### Gap between filled and empty levels and maximum atomic spin moment of point defects in crystals that contain fluorine

This table holds calculated gap between filled and empty levels and maximum atomic spin moment of 10 point defects in crystals that contain fluorine. Method: PBE, program: VASP 6.6.1.

| crystal | crystal structure | defect | gap between filled and empty levels (eV) | max. spin moment of an atom (μB) |
|---|---|---|---|---|
| GaF3 | R-3c | Fe-doped, cell of 32 atoms | 1.833 | 4.2 |
| KAuF4 | I4/mcm | K vacancy, cell of 23 atoms | 0.000 | 0.1 |
| ZrNiF6 | Fm-3m | Al-doped, cell of 32 atoms | 0.000 | 1.5 |
| CaClF | P4/nmm | Cl interstitial, cell of 49 atoms | 0.000 | 0.3 |
| CaMgF4 | I4_1md | Cu-doped, cell of 24 atoms | 0.526 | 0.7 |
| KNiF3 | cubic perovskite | Cu-doped, cell of 30 atoms | 0.024 | 1.6 |
| Y2P3H6F3 | P321 | P interstitial, cell of 43 atoms | 0.504 | 0.2 |
| BaSrF4 | Pmn2_1 | F vacancy (next to 1 Ba and 2 Sr), cell of 23 atoms | 0.565 | 0.1 |
| CsF | rock salt | F vacancy, cell of 31 atoms | 0.104 | 0.0 |
| CdF2 | – | Cd vacancy, sheet, cell of 35 atoms | 0.000 | 0.1 |

No clear trend links the maximum atomic spin moment to the gap between filled and empty levels in these crystals.